Calculated lattice parameter c, density and volume per atom for crystals of space group I4mm that contain palladium

For this exercise we calculated the lattice parameter c, density and volume per atom of 6 crystals of space group I4mm that contain palladium with PET-MAD-S 1.6, using UPET, and collected the results in the table.

| crystal | c (Å) | density (g/cm³) | volume per atom (Å³) |
|---|---|---|---|
| HfPdBi | 11.375 | 12.44 | 21.98 |
| SrPd2BiAs | 11.109 | 8.46 | 22.93 |
| LaAl3Pd | 10.661 | 5.32 | 20.37 |
| SrPd2SbAs | 10.651 | 7.57 | 21.82 |
| SrPd2GeAs | 10.255 | 7.50 | 19.85 |
| SrPd2AsP | 10.063 | 7.18 | 18.81 |

The lattice parameter c ranges from 10.063 Å for SrPd2AsP to 11.375 Å for HfPdBi. Crystals with a larger lattice parameter c mostly have a larger volume per atom as well, although this is a tendency rather than a strict rule. Compare HfPdBi with SrPd2BiAs. Although HfPdBi has the larger lattice parameter c of the two (11.375 Å against 11.109 Å), its volume per atom of 21.98 Å³ is smaller than the 22.93 Å³ of SrPd2BiAs.